This table holds calculated shear modulus and elastic constant C11 for 8 crystals of space group R3m, obtained with PET-MAD-S 1.6+D3(BJ) in UPET 0.3.1.

| crystal | shear modulus (GPa) | C11 (GPa) |
|---|---|---|
| MgZn6Se7 | 27.5 | 104.96 |
| CdHgPCl | 10.0 | 83.89 |
| GaInSeS | 19.4 | 86.27 |
| ScBiTe2Se | 24.7 | 81.47 |
| Zn2TeSe | 26.5 | 95.31 |
| Al5AsP4 | 46.5 | 150.76 |
| Hg7Se3S4 | 12.2 | 69.53 |
| GaTlGe2Te2 | 17.7 | 71.28 |

On the whole, the elastic constant C11 rose with the shear modulus, though not in every case. GaTlGe2Te2 and CdHgPCl went against this. GaTlGe2Te2 had the higher shear modulus, 17.7 GPa against 10.0 GPa, but its elastic constant C11, 71.28 GPa, was lower than the 83.89 GPa of CdHgPCl. At the top of the range in shear modulus stood Al5AsP4 with 46.5 GPa, and at the bottom CdHgPCl with 10.0 GPa.